Below are the minimum optical phonon frequency, elastic constant C13, elastic constant C12 and density of 11 crystals of two elements, each obtained from a PET-OMat-S calculation in UPET.

```
crystal	min. optical phonon at Γ (cm⁻¹)	C13 (GPa)	C12 (GPa)	density (g/cm³)
Si5Sn2 (R3m)	38	31.5	36.90	3.662
La3Co2 (R-3)	33	38.2	45.51	7.164
Ta5P6 (P6_3/mcm)	-34	74.7	68.14	9.821
Co3Ag (P-6m2)	60	87.0	133.73	9.306
MnSi2 (P4/mmm)	165	110.9	43.86	4.619
AgAu4 (R-3m)	25	111.6	118.60	16.621
NiPd (WC type)	113	130.2	142.59	10.301
Nb7Ru (I4/mmm)	120	141.7	189.26	8.833
WP (WC type)	356	155.1	122.00	12.215
Pt9Re (P-6m2)	16	203.0	226.82	20.660
Pt5B4 (P6_3/mmc)	-37	225.9	247.01	15.864
```

For Pt5B4 the elastic constant C13 is 225.9 GPa, the highest elastic constant C13 listed. For Si5Sn2 it is 31.5 GPa, the lowest elastic constant C13 listed. In most cases, the elastic constant C13 is higher where the elastic constant C12 is higher. Ta5P6 has a higher elastic constant C12 than MnSi2 (68.14 GPa against 43.86 GPa). Its elastic constant C13 is nevertheless lower: 74.7 GPa against 110.9 GPa.

Negative entries in the phonon table denote imaginary frequencies. A structure with such a mode is not stable in this form.